# Table of density and volume per atom for crystals of two elements

For 13 crystals of two elements, I ran LAK calculations in VASP 6.6.1 and collected the density and volume per atom in the table below.

| crystal | structure | density (g/cm³) | volume per atom (Å³) |
|---|---|---|---|
| Li3Si | Cu3Au type | 1.34 | 15.201 |
| Mg2Sn | antifluorite | 3.48 | 26.597 |
| SiGe2 | I4_1/amd | 4.21 | 22.801 |
| MgSe2 | Pa-3 | 4.36 | 23.151 |
| RuP2 | Pnnm | 6.03 | 14.962 |
| GaAs | rock salt | 6.08 | 19.746 |
| La2O3 | Pbcn | 6.10 | 17.737 |
| WO3 | P6/mmm | 6.33 | 15.214 |
| VNi3 | I4/mmm | 8.27 | 11.398 |
| LuGa3 | Cu3Au type | 8.49 | 18.777 |
| NiRu3 | Pmm2 | 11.21 | 13.403 |
| WP | WC type | 12.19 | 14.634 |
| VRe | CsCl type | 13.86 | 14.206 |

Of all entries, Mg2Sn has the largest volume per atom (26.597 Å³), while the volume per atom of VNi3 is smallest (11.398 Å³). There is a tendency for the volume per atom to be smaller where the density is higher. An exception to this is GaAs compared with Li3Si. Its density is higher (6.08 g/cm³ against 1.34 g/cm³), and still its volume per atom (19.746 Å³) is larger than that of Li3Si (15.201 Å³). The mean atomic mass explains why GaAs ends up denser than Li3Si despite its larger volume per atom: 72.3 u versus 12.2 u. With density equal to mean atomic mass over volume per atom, the heavier atoms decide the comparison. A further exception is LuGa3 compared with RuP2. Its density is higher (8.49 g/cm³ vs. 6.03 g/cm³), while its volume per atom is larger (18.777 Å³ vs. 14.962 Å³). Comparing LuGa3 with RuP2, the volume per atom favours RuP2, yet LuGa3 is denser. Its atoms weigh 96.0 u on average, against 54.3 u in RuP2, and since density is mass per atom over volume per atom, this accounts for the result.